For each of 9 crystals of space group I-42d that contain arsenic, the table gives the lattice parameter c, formation energy and mean nearest-neighbour distance, computed with HSE06 using the unnamed code.

\begin{tabular}{lrrr}
\hline
crystal & c (Å) & formation energy (eV/atom) & mean nearest-neighbour distance (Å) \\
\hline
GePbAs2 & 8.629 & 0.080 & 2.575 \\
GeSnAs2 & 8.526 & 0.168 & 2.556 \\
SiPbAs2 & 8.307 & 0.010 & 2.521 \\
SiSnAs2 & 8.224 & 0.109 & 2.501 \\
CdGeAs2 & 11.320 & -0.162 & 2.498 \\
GaAlAs2 & 11.370 & -0.544 & 2.460 \\
ZnGeAs2 & 11.216 & -0.240 & 2.449 \\
MgSiAs2 & 10.690 & -0.407 & 2.424 \\
AgAsN2 & 7.973 & 0.566 & 1.936 \\
\hline
\end{tabular}

- Of all the crystals here, GaAlAs2 has the largest lattice parameter c, at 11.370 Å, and AgAsN2 the smallest lattice parameter c, at 7.973 Å.
- A higher formation energy tends to go with a smaller lattice parameter c in this table.
- One pair that breaks the pattern is CdGeAs2 and MgSiAs2. Although CdGeAs2 has a higher formation energy (-0.162 eV/atom, compared with -0.407 eV/atom for MgSiAs2), its lattice parameter c is larger (11.320 Å, compared with 10.690 Å).